# Results for crystals that contain sulfur: formation energy and transverse speed of sound

The table below lists the formation energy and transverse speed of sound of 7 crystals that contain sulfur, calculated with r2SCAN in the unnamed code.

| crystal | structure | formation energy (eV/atom) | transverse speed of sound (km/s) |
|---|---|---|---|
| Ag2HgSnTe3S | Cc | -0.2008 | 1.43 |
| CdAg2PbTeS3 | Cm | -0.3042 | 1.47 |
| Sn3Se2S | Immm | -0.4035 | 2.29 |
| ZnHgS2 | P6_3mc | -0.5729 | 1.92 |
| MgZn5Te5S | P3m1 | -0.6585 | 2.06 |
| ZnBe3Te2S2 | R3m | -0.7144 | 3.18 |
| Yb4Se3S | Pm-3m | -2.3041 | 2.35 |

For most pairs of crystals, the one with the higher transverse speed of sound has the lower formation energy. Sn3Se2S and ZnHgS2 run against this tendency. Sn3Se2S has the higher transverse speed of sound of the two (2.29 km/s and 1.92 km/s), while its formation energy is higher (-0.4035 eV/atom and -0.5729 eV/atom). Splitting the table by whether the crystals contain tellurium gives a mean formation energy of -0.4695 eV/atom for those 4 and -1.0935 eV/atom for the rest. Among these crystals, Ag2HgSnTe3S has the highest formation energy, at -0.2008 eV/atom, and Yb4Se3S the lowest, at -2.3041 eV/atom.